Calculations with PBEsol in VASP supplied the formation energy and band gap shown here for 11 crystals of space group Pnma. As a rule, band gaps from PBEsol fall below measured values.

| crystal | formation energy (eV/atom) | band gap (eV) |
|---|---|---|
| Y2O3 | −3.612 | 2.7 |
| SiO2 | −2.754 | 5.3 |
| NbPO5 | −2.608 | 2.4 |
| Ba2GeO4 | −2.551 | 4.2 |
| Ba2SnO4 | −2.295 | 2.8 |
| CrInO3 | −1.797 | 0.2 |
| ZrPdSi | −1.088 | 0.0 |
| CrP | −0.650 | 0.0 |
| AlNi | −0.582 | 0.0 |
| BiSI | −0.533 | 1.7 |
| Pd3P | −0.526 | 0.0 |

Sorting by band gap shows a tendency: the larger the band gap, the lower the formation energy, with some departures. For BiSI (band gap 1.7 eV, formation energy −0.533 eV/atom) and ZrPdSi (band gap 0.0 eV, formation energy −1.088 eV/atom), the tendency fails: the larger band gap belongs to BiSI, yet its formation energy is higher. Splitting the table, the 6 crystals that contain oxygen average 2.9 eV in band gap, while the others average 0.3 eV.